For 11 crystals of space group Cm, we calculated band gap, density and effective electron mass with PBE, using VASP 6.6.1. The results are given in the following table.

```
crystal        band gap (eV)  density (g/cm³)  electron mass (mₑ)
ScGa2As3               0.533            4.430                0.07
YGaIn2N4               0.395            5.941                0.09
Al3SbAs2               0.630            3.797                0.10
Mg2Cd3Te4Se            1.085            4.767                0.11
YSc2In3N6              1.410            6.543                0.20
ZnAlGa3CdO8            1.161            5.792                0.22
Zn2Al3GaO8             2.204            4.678                0.30
K8Ag2Au2BiSb3          1.076            4.383                0.40
Sc5GaN6                1.019            3.947                0.53
La2SiGeO7              4.294            4.748                0.55
BaZr2PbO6              3.388            6.848                0.66
```

Among these crystals, La2SiGeO7 has the largest band gap (4.294 eV), while YGaIn2N4 has the smallest (0.395 eV). The band gap and the effective electron mass tend to rise together: a larger band gap usually comes with a larger effective electron mass. Not every pair follows the rule. For YSc2In3N6 the band gap is 1.410 eV and for Sc5GaN6 it is 1.019 eV, yet the effective electron mass of YSc2In3N6 (0.20 mₑ) is smaller than that of Sc5GaN6 (0.53 mₑ). If the table is split into the 4 crystals that contain oxygen and the remainder, the mean band gap is 2.762 eV in the first group and 0.878 eV in the second. The band gap is almost equal for Mg2Cd3Te4Se (1.085 eV) and K8Ag2Au2BiSb3 (1.076 eV), whereas the effective electron mass is 0.11 mₑ for the former and 0.40 mₑ for the latter. With PBE, calculated band gaps tend to be smaller than the measured values.